Lattice parameter a and density for a set of crystals of the NiAs type that contain palladium

The table lists the lattice parameter a and density of 8 crystals of the NiAs type that contain palladium. All values were calculated with MACE-MPA-0 in MACE.

```
crystal	a (Å)	density (g/cm³)
PdBi	4.34	11.296
PdTe	4.22	8.673
PdSb	4.18	8.960
PdS	3.72	6.888
MnPd	2.88	8.705
FePd	2.73	9.572
NiPd	2.70	10.237
CoPd	2.70	10.215
```

No clear link between density and lattice parameter a appears here. A similar density does not mean a similar lattice parameter a. PdTe has 8.673 g/cm³ and 4.22 Å, while MnPd has 8.705 g/cm³ and 2.88 Å.